**Formation energy and transverse speed of sound in a set of crystals of four elements**

Below are the formation energy and transverse speed of sound of 10 crystals of four elements. They were calculated with PET-OMAD-S. The program was UPET 0.3.1. The mean atomic mass is fixed by the composition. It was not calculated. Not every crystal here has necessarily been made. The calculations cannot tell us which ones can be. Some exist only on paper.

```
crystal              formation energy (eV/atom)  mean atomic mass (u)  transverse speed of sound (km/s)
MgTiAl2N4 (P-6m2)                       -1.2002                  22.8                              4.99
ZrTiVN3 (P-3m1)                         -1.6488                  38.7                              4.45
Al3GaTe2S4 (Cm)                         -0.7812                  53.4                              2.40
ZrNbPd2Si4 (Pm)                         -0.5502                  63.7                              2.52
Si5GeSnPb (Cm)                           0.1939                  67.4                              2.59
MgSc2AlAg4 (P4/mmm)                     -0.3246                  71.6                              2.13
ZrSiGe4Sn2 (Cm)                          0.0517                  80.9                              1.91
Al2GaIn2Sb5 (Cm)                        -0.0942                  96.2                              2.13
AlInAg2Te4 (I-4)                        -0.2453                 108.5                              1.68
SnPb4Te4Se (R3m)                        -0.3847                 153.7                              1.60
```

Crystals with a higher mean atomic mass mostly have a lower transverse speed of sound. Compare Si5GeSnPb with Al3GaTe2S4. The mean atomic mass is higher for Si5GeSnPb (67.4 u against 53.4 u). The transverse speed of sound is higher for Si5GeSnPb (2.59 km/s against 2.40 km/s). This runs against the tendency. No crystal in the table has a transverse speed of sound above that of MgTiAl2N4, which is 4.99 km/s. None has a transverse speed of sound below that of SnPb4Te4Se, which is 1.60 km/s.